## Minimum direct gap, mean nearest-neighbour distance and electron affinity of films that contain magnesium

Below are 9 films that contain magnesium with their minimum direct gap, mean nearest-neighbour distance and electron affinity, all computed with LDA using Quantum ESPRESSO.

\begin{tabular}{lrrrrr}
\hline
crystal & crystal structure & film & minimum direct gap (eV) & mean nearest-neighbour distance (Å) & electron affinity (eV) \\
\hline
MgO(001) & rock salt & 8.3 Å & 3.73 & 2.07 & 1.80 \\
MgSiO3(10-11) & R-3 & 3.9 Å & 2.93 & 1.73 & 2.66 \\
MgZnO2(001) & – & 8 Å, Zn at the surface & 2.81 & 2.08 & 3.76 \\
MgZn3CdS5(11-20) & R3m & 5.8 Å & 2.44 & 2.28 & 3.82 \\
MgGaInO4(11-20) & R3m & 6.6 Å & 1.97 & 1.93 & 4.47 \\
Sr2MgWO6(100) & I4/m & 8.2 Å & 1.84 & 1.97 & 3.89 \\
MgHgSe2(11-20) & P3m1 & 6.4 Å & 1.61 & 2.53 & 4.32 \\
Mg3Cd2O5(110) & – & 8 Å, Cd at the surface & 0.94 & 1.96 & 4.77 \\
MgZn2O3(100) & C2/m & 13.4 Å & 0.63 & 2.04 & 4.36 \\
\hline
\end{tabular}

- The electron affinity is largest for Mg3Cd2O5(110) (4.77 eV) and smallest for MgO(001) (1.80 eV).
- Crystals with a larger minimum direct gap tend to have a smaller electron affinity.
- The tendency fails for MgGaInO4(11-20) compared with MgHgSe2(11-20). Its minimum direct gap is larger (1.97 eV against 1.61 eV), but its electron affinity is larger (4.47 eV against 4.32 eV).